## Crystals of space group P-4m2 that contain lead: elastic constant C12 and lattice parameter c

Let's start with the table. It has 9 crystals of space group P-4m2 that contain lead, and the elastic constant C12 and lattice parameter c for each come from calculations with PBEsol in VASP 6.6.1.

```json
[
  {"crystal": "LiAgPbN2", "C12 (GPa)": 86.50, "c (Å)": 5.02},
  {"crystal": "Si3Pb", "C12 (GPa)": 29.97, "c (Å)": 5.85},
  {"crystal": "GePbC2", "C12 (GPa)": 31.31, "c (Å)": 4.97},
  {"crystal": "GeSnPb2", "C12 (GPa)": 20.67, "c (Å)": 6.54},
  {"crystal": "GeSn2Pb", "C12 (GPa)": 23.10, "c (Å)": 6.48},
  {"crystal": "CdPbP2", "C12 (GPa)": 33.74, "c (Å)": 5.95},
  {"crystal": "ZnPbP2", "C12 (GPa)": 32.69, "c (Å)": 5.65},
  {"crystal": "Ge3Pb", "C12 (GPa)": 24.67, "c (Å)": 6.07},
  {"crystal": "SiSn2Pb", "C12 (GPa)": 24.24, "c (Å)": 6.46}
]
```

Among these crystals, LiAgPbN2 has the highest elastic constant C12, 86.50 GPa, while GeSnPb2 has the lowest, 20.67 GPa. There's a tendency here in the other direction. Where the elastic constant C12 is higher, the lattice parameter c is usually smaller. If you compare CdPbP2 with GePbC2, it goes against the trend. CdPbP2 has the higher elastic constant C12 (33.74 GPa against 31.31 GPa), and still its lattice parameter c (5.95 Å) is larger than that of GePbC2 (4.97 Å).